This table gives the maximum gap near the Fermi level, maximum atomic spin moment and distance to the site's neighbours of 11 point defects in crystals that contain oxygen. Every value was computed with PBE using VASP.

```json
[
  {"crystal": "AlGaO3", "crystal structure": "C2/m", "defect": "25% Zn", "max. gap near the Fermi level (eV)": 2.8, "max. spin moment of an atom (μB)": 0.2, "mean distance to neighbours (Å)": 1.936},
  {"crystal": "La5YO9", "crystal structure": "R3", "defect": "P-doped, cell of 30 atoms", "max. gap near the Fermi level (eV)": 2.5, "max. spin moment of an atom (μB)": 0.3, "mean distance to neighbours (Å)": 2.742},
  {"crystal": "TiSnPb2O6", "crystal structure": "I4mm", "defect": "16.7% F", "max. gap near the Fermi level (eV)": 1.4, "max. spin moment of an atom (μB)": 0.3, "mean distance to neighbours (Å)": 2.261},
  {"crystal": "LaYO3", "crystal structure": "Cm", "defect": "5.56% N", "max. gap near the Fermi level (eV)": 2.6, "max. spin moment of an atom (μB)": 0.5, "mean distance to neighbours (Å)": 2.360},
  {"crystal": "TiZnCl2O2", "crystal structure": "–", "defect": "S-doped, sheet, cell of 24 atoms", "max. gap near the Fermi level (eV)": 1.4, "max. spin moment of an atom (μB)": 0.5, "mean distance to neighbours (Å)": 2.484},
  {"crystal": "LiScBi2O7", "crystal structure": "C2", "defect": "7.14% N", "max. gap near the Fermi level (eV)": 0.5, "max. spin moment of an atom (μB)": 0.7, "mean distance to neighbours (Å)": 2.214},
  {"crystal": "NiO", "crystal structure": "R-3m", "defect": "Cu-doped, cell of 28 atoms", "max. gap near the Fermi level (eV)": 0.4, "max. spin moment of an atom (μB)": 1.3, "mean distance to neighbours (Å)": 2.150},
  {"crystal": "CeO2", "crystal structure": "fluorite", "defect": "Nd-doped, cell of 24 atoms", "max. gap near the Fermi level (eV)": 0.6, "max. spin moment of an atom (μB)": 2.2, "mean distance to neighbours (Å)": 2.370},
  {"crystal": "Sr2LaFeO6", "crystal structure": "R-3", "defect": "K-doped, cell of 30 atoms", "max. gap near the Fermi level (eV)": 0.6, "max. spin moment of an atom (μB)": 2.4, "mean distance to neighbours (Å)": 2.854},
  {"crystal": "CaMn2O4", "crystal structure": "Fddd", "defect": "Ge-doped, cell of 28 atoms", "max. gap near the Fermi level (eV)": 0.5, "max. spin moment of an atom (μB)": 4.3, "mean distance to neighbours (Å)": 1.923},
  {"crystal": "GdNbO4", "crystal structure": "C2/c", "defect": "12.5% N", "max. gap near the Fermi level (eV)": 2.1, "max. spin moment of an atom (μB)": 6.8, "mean distance to neighbours (Å)": 1.988}
]
```

Among all entries, K-doped Sr2LaFeO6 shows the largest distance to the site's neighbours (2.854 Å) and Ge-doped CaMn2O4 the smallest (1.923 Å). No clear relation between maximum atomic spin moment and distance to the site's neighbours appears in this table. Splitting the table, the 3 crystals that contain lanthanum average 2.652 Å in distance to the site's neighbours, while the others average 2.166 Å.